Computed values for films with (110) faces: ionisation energy and electron affinity

The following data cover 8 films with (110) faces. Their ionisation energy and electron affinity were calculated with LDA, using SIESTA. Before these calculations, the crystal structures were relaxed with r2SCAN.

| crystal | crystal structure | film | ionisation energy (eV) | electron affinity (eV) |
|---|---|---|---|---|
| Cs2TlMoF6(110) | Fm-3m | 6.8 Å | 2.935 | 1.85 |
| Sr2SeS(110) | P4/mmm | 12.4 Å | 4.367 | 1.90 |
| NaLiSiH6(110) | F-43m | 7.5 Å | 4.524 | 3.11 |
| Mg2SeS(110) | P4/mmm | 8.0 Å | 5.577 | 3.46 |
| IrO2(110) | I4_1/amd | 5.5 Å | 5.811 | 5.65 |
| GaN(110) | zinc blende | 6.4 Å | 5.984 | 4.31 |
| Ge2N2O(110) | Cmc2_1 | 4.9 Å | 6.748 | 4.81 |
| TaRhO4(110) | I4_1md | 7.1 Å | 6.752 | 6.51 |

Crystals with a higher ionisation energy tend to have a larger electron affinity as well. Compare GaN(110) with IrO2(110): the ionisation energy is 5.984 eV for GaN(110) and 5.811 eV for IrO2(110), so higher for GaN(110), whereas the electron affinity of GaN(110), 4.31 eV, is smaller than that of IrO2(110), 5.65 eV. The mean ionisation energy is 6.437 eV for the 3 crystals that contain oxygen and 4.677 eV for the remainder.